Calculated ionisation energy, band gap and electron affinity for films that contain oxygen

The table below lists the ionisation energy, band gap and electron affinity of 7 films that contain oxygen, calculated with PW91 in SIESTA. These calculations start from structures relaxed with PBEsol.

| crystal | crystal structure | film | ionisation energy (eV) | band gap (eV) | electron affinity (eV) |
|---|---|---|---|---|---|
| SiGeO4(001) | P2_1 | 21.1 Å | 8.0 | 2.66 | 5.3 |
| ZrTiO4(110) | C2/m | 3.6 Å | 7.4 | 3.66 | 3.7 |
| Ga2O3(100) | C2/m | 17.9 Å | 7.1 | 2.18 | 4.9 |
| Sr2ZrHfO6(100) | I4/m | 11.5 Å | 5.7 | 3.87 | 1.8 |
| RhAgO2(10-10) | P6_3/mmc | 5.3 Å | 4.7 | 0.26 | 4.5 |
| SrZrO3(100) | Pnma | 5.8 Å | 4.7 | 3.66 | 1.0 |
| K4IrO4(100) | I4/m | 15.6 Å | 1.1 | 0.22 | 0.9 |

Crystals with a higher ionisation energy tend to have a larger electron affinity as well. The trend does not hold for every pair. Sr2ZrHfO6(100) has the higher ionisation energy (5.7 eV against 4.7 eV), yet its electron affinity is smaller than that of RhAgO2(10-10) (1.8 eV against 4.5 eV). The ionisation energy is highest for SiGeO4(001) and lowest for K4IrO4(100), at 8.0 eV and 1.1 eV respectively.